Listed here are 9 films with (010) faces together with their minimum direct gap, electron affinity and ionisation energy, each obtained from a PBE calculation in GPAW. The crystal structures had been relaxed with r2SCAN before these calculations.

```
crystal         crystal structure              film  minimum direct gap (eV)  electron affinity (eV)  ionisation energy (eV)
CaCl2(010)                   Pnnm            13.0 Å                      5.4                    2.46                   7.711
MgPbS2(010)                  Pmmn            11.4 Å                      2.0                    3.07                   4.658
AlGaIn2P4(010)                 Cm             8.1 Å                      1.7                    3.91                   5.342
Al2GaAs3(010)                Imm2            12.1 Å                      1.6                    3.94                   5.038
ZrGeO4(010)                  Cmmm            13.4 Å                      1.3                    6.00                   7.288
RbO(010)                     Immm            11.9 Å                      1.1                    1.46                   2.547
Si2Ge(010)                   Imm2  11.7 Å, H-capped                      1.0                    3.40                   4.441
Ga3Sb2P(010)                 Imm2            12.5 Å                      0.5                    4.04                   4.374
SiGe3(010)                   Imm2  19.6 Å, H-capped                      0.3                    3.87                   4.164
```

In general, the ionisation energy tends to be higher where the minimum direct gap is larger, though not in every case. For MgPbS2(010) (minimum direct gap 2.0 eV, ionisation energy 4.658 eV) and ZrGeO4(010) (minimum direct gap 1.3 eV, ionisation energy 7.288 eV), the tendency fails: the larger minimum direct gap belongs to MgPbS2(010), yet its ionisation energy is lower.

RbO(010) and Ga3Sb2P(010) form a further exception. The minimum direct gap of RbO(010) is larger (1.1 eV versus 0.5 eV), while its ionisation energy (2.547 eV) is lower than that of Ga3Sb2P(010) (4.374 eV). Of all entries, SiGe3(010) has the smallest minimum direct gap at 0.3 eV, and CaCl2(010) the largest at 5.4 eV.